## Minimum direct gap, elastic constant C44, bulk modulus and elastic constant C13 for a set of crystals that contain lithium

For 6 crystals that contain lithium, the minimum direct gap, elastic constant C44, bulk modulus and elastic constant C13 were calculated with PBEsol using ABINIT 10.8.3. The results are given below.

| crystal | structure | minimum direct gap (eV) | C44 (GPa) | bulk modulus (GPa) | C13 (GPa) |
|---|---|---|---|---|---|
| LiI | wurtzite | 4.309 | 4.3 | 15.9 | 12 |
| LiNbCl6 | R-3 | 2.223 | 13.5 | 18.7 | 12 |
| LiBr | wurtzite | 4.824 | 6.1 | 20.8 | 16 |
| LiHO | R3m | 4.785 | 18.3 | 50.8 | 18 |
| LiF | wurtzite | 7.649 | 24.6 | 54.6 | 42 |
| Li2MoGeO6 | R-3 | 2.589 | 113.1 | 161.1 | 107 |

Where the elastic constant C13 is higher, the bulk modulus is usually higher as well.